**Calculated volume per atom, Poisson's ratio and minimum direct gap of crystals that contain ruthenium**

Calculations with PBEsol in VASP 6.6.1 gave the volume per atom, Poisson's ratio and minimum direct gap of 6 crystals that contain ruthenium. The table shows the results.

| crystal | volume per atom (Å³) | Poisson's ratio | minimum direct gap (eV) |
|---|---|---|---|
| NbRuBi (half-Heusler) | 20.2 | 0.357 | 1.486 |
| TiAl2Ru (F-43m) | 14.2 | 0.352 | 0.491 |
| NbRuP (half-Heusler) | 16.1 | 0.348 | 1.441 |
| TaRuSb (half-Heusler) | 19.1 | 0.328 | 1.813 |
| Ba2RuH6 (Fm-3m) | 13.8 | 0.297 | 2.051 |
| RuSO (Pmn2_1) | 11.9 | 0.283 | 1.354 |

In most cases, a higher Poisson's ratio comes with a larger volume per atom. TiAl2Ru and TaRuSb go against this trend. TiAl2Ru has the higher Poisson's ratio of the two, 0.352 against 0.328. Yet its volume per atom is smaller: 14.2 Å³ against 19.1 Å³.